Calculations with PET-MAD-S 1.6+D3(BJ) in UPET 0.3.1 were carried out for 18 films that contain silicon. The table lists the resulting surface energy and mean nearest-neighbour distance.

```
crystal	crystal structure	film	surface energy (J/m²)	mean nearest-neighbour distance (Å)
Cu2SiS3(100)	Cmc2_1	16.2 Å	0.46	2.16
Si2GeN4(010)	P2_1/m	4.4 Å	3.04	1.69
TiPtSi(001)	Pnma	14.7 Å	2.85	2.46
Al2SiO5(001)	Cmcm	13.6 Å	1.86	1.75
CaLi2SiO4(100)	I-42m	7.6 Å	1.42	1.78
MgSiN2(010)	Pna2_1	13.0 Å	2.38	1.79
RuSi(001)	P2_13	7.0 Å	2.76	2.42
Si2CN4(100)	Aea2	5.5 Å	1.53	1.46
BaSrSi4(110)	C222_1	20.0 Å	0.97	2.66
SiGeO4(010)	Cmmm	6.1 Å	1.22	1.77
SrSi2(001)	P4_332	8.2 Å	0.99	2.63
SiO2(101)	P4_12_12	12.3 Å	0.77	1.61
Zn3Si2GeN6(10-10)	P31m	14.0 Å	1.54	1.78
TiSiC2(11-20)	R3m	9.5 Å	2.34	1.88
CdSiN2(11-20)	R3m	6.3 Å	0.75	1.80
Ru2SiGe(100)	P2_1	14.3 Å	2.41	2.42
Mg2SiSnN4(100)	I-4	4.7 Å	1.93	1.89
ZnSiN2(11-20)	R3m	4.6 Å	1.77	1.73
```

The surface energy was highest for Si2GeN4(010) (3.04 J/m²) and lowest for Cu2SiS3(100) (0.46 J/m²). Across these crystals, the mean nearest-neighbour distance gave no useful indication of the surface energy.